The table covers 7 crystals that contain arsenic. Each row gives elastic constant C33 and elastic constant C44 as calculated with PBE, using GPAW 26.7.0.

```
crystal           C33 (GPa)  C44 (GPa)
Tl2SnAs2S6 (P-3)         22          7
Na3As (P6_3/mmc)         54         10
InAs (wurtzite)          99         20
La2AsClF2 (P4mm)         95         20
Al2SbAs (P3m1)          121         26
BeSiAs2 (I-42d)         135         69
B2SbAs (P-4m2)          222        117
```

The elastic constant C33 is highest for B2SbAs, at 222 GPa, and lowest for Tl2SnAs2S6, at 22 GPa. On the whole, the elastic constant C33 rises with the elastic constant C44: where the elastic constant C44 is higher, the elastic constant C33 tends to be higher too.